**Calculated maximum atomic spin moment and maximum gap near the Fermi level of point defects in crystals that contain nitrogen**

Listed below are 7 point defects in crystals that contain nitrogen together with their maximum atomic spin moment and maximum gap near the Fermi level. Each value comes from a calculation with r2SCAN+D4 in VASP. The crystal structures had been relaxed with PBE before these calculations were run.

| crystal | crystal structure | defect | max. spin moment of an atom (μB) | max. gap near the Fermi level (eV) |
|---|---|---|---|---|
| Si2N2O | Cmc2_1 | Si vacancy, cell of 29 atoms | 0.6 | 3.935 |
| SiC2N4 | Pn-3m | Al-doped, cell of 28 atoms | 0.2 | 3.405 |
| Si3N4 | I-43d | C-doped, cell of 28 atoms | 0.4 | 2.365 |
| Ga3AlN4 | P-43m | Al vacancy, cell of 31 atoms | 0.5 | 1.329 |
| Li3N | P6/mmm | C-doped, +1% biaxial strain in the (0001) plane, cell of 32 atoms | 0.4 | 0.759 |
| Al3Ga2InN6 | P3m1 | Al interstitial, cell of 49 atoms | 0.1 | 0.587 |
| Ga5InN6 | Pm | Ga vacancy (site 2 of 5), cell of 23 atoms | 0.5 | 0.384 |

The maximum gap near the Fermi level does not follow the maximum atomic spin moment in any clear way across this set. The 3 crystals that contain silicon have a mean maximum gap near the Fermi level of 3.235 eV. For the others, the mean is 0.765 eV.